The table lists the density, volume per atom and formation energy of 8 crystals that contain magnesium, which we calculate with PET-OMat-S+D3(BJ) in UPET 0.3.1. Unlike the other columns, the mean atomic mass depends only on the formula.

```
crystal            density (g/cm³)  volume per atom (Å³)  mean atomic mass (u)  formation energy (eV/atom)
MgInSiN3 (Cc)                4.795                 12.08                  34.9                       -0.90
Na2MgSe2 (Ibam)              3.105                 24.41                  45.6                       -1.16
Mg3TeSeS (P3m1)              3.224                 26.74                  51.9                       -1.14
SrMgSe2 (R-3m)               4.538                 24.69                  67.5                       -1.66
MgGa2Se4 (R-3m)              4.721                 24.10                  68.5                       -0.77
Mg3Zn3Te2Se4 (Cm)            4.432                 26.23                  70.0                       -0.80
MgMnTe2 (P3m1)               4.366                 31.80                  83.6                       -0.43
MgCdSn2Sb4 (I-4)             5.178                 34.52                 107.6                        0.00
```

A higher formation energy tends to go with a higher mean atomic mass in this set. One exception involves MgInSiN3 and SrMgSe2. The formation energy of MgInSiN3 is higher (-0.90 eV/atom against -1.66 eV/atom), but its mean atomic mass is lower (34.9 u against 67.5 u). The table places MgCdSn2Sb4 at the top in formation energy, with 0.00 eV/atom, and SrMgSe2 at the bottom, with -1.66 eV/atom.